Data: maximum atomic spin moment and volume per atom of 10 crystals of space group Imma, each value calculated in VASP with PBE+U.

\begin{tabular}{lrr}
\hline
crystal & max. spin moment of an atom (μB) & volume per atom (Å³) \\
\hline
EuAl3In & 6.7 & 22.3 \\
Li2MnInF7 & 4.7 & 13.9 \\
NaLiFe2O4 & 4.3 & 10.2 \\
Ba2ScFeO5 & 4.1 & 15.8 \\
RbMgMnF6 & 3.8 & 15.8 \\
CsInFeF6 & 3.8 & 18.6 \\
NbFeO2F2 & 3.8 & 12.5 \\
VCrCuO4 & 3.7 & 12.4 \\
K2GaCoF7 & 2.8 & 14.9 \\
KCoPdF5 & 2.8 & 15.6 \\
\hline
\end{tabular}

The volume per atom ranges from 10.2 Å³ for NaLiFe2O4 to 22.3 Å³ for EuAl3In. The maximum atomic spin moment does not follow the volume per atom in any evident way in this table.